## Calculated change in volume per atom, maximum gap near the Fermi level and maximum atomic spin moment of point defects in crystals that contain nitrogen

For 9 point defects in crystals that contain nitrogen, the change in volume per atom, maximum gap near the Fermi level and maximum atomic spin moment were calculated in the unnamed code at the r2SCAN level and are listed in the table.

| crystal | crystal structure | defect | change in volume (%) | max. gap near the Fermi level (eV) | max. spin moment of an atom (μB) |
|---|---|---|---|---|---|
| Si5GeN8 | I-4 | 20% Al | 3.10 | 3.53 | 0.102 |
| MgSiN2 | Pna2_1 | 3.12% Se | 2.88 | 2.74 | 0.089 |
| Th2BrN2Cl | P2_1/m | Te-doped, cell of 24 atoms | 2.46 | 2.40 | 0.411 |
| Si3N4 | P6_3/m | Rh-doped, cell of 42 atoms | 1.37 | 2.18 | 0.436 |
| AlN | zinc blende | Mn-doped, cell of 54 atoms | 0.50 | 1.83 | 3.386 |
| ZnGeN2 | Pna2_1 | V-doped, cell of 32 atoms | 0.34 | 1.70 | 0.816 |
| Mg3BN3 | P6_3/mmc | 16.7% Ge | 2.09 | 0.65 | 0.197 |
| CuPN2 | I-42d | Te-doped, cell of 32 atoms | 6.14 | 0.40 | 0.185 |
| InN | wurtzite | 6.25% Mn | -1.60 | 0.36 | 3.373 |

Mn-doped AlN has the largest maximum atomic spin moment, at 3.386 μB. MgSiN2 with 3.12% Se has the smallest, at 0.089 μB. Crystals with a larger maximum atomic spin moment mostly have a smaller change in volume per atom.

Compare Te-doped CuPN2 and MgSiN2 with 3.12% Se: the maximum atomic spin moment of Te-doped CuPN2 is larger (0.185 μB against 0.089 μB), while its change in volume per atom of 6.14 % is larger than the 2.88 % of MgSiN2 with 3.12% Se. Crystals that contain silicon (3 of them) average 0.209 μB in maximum atomic spin moment, compared with 1.395 μB for the remaining entries.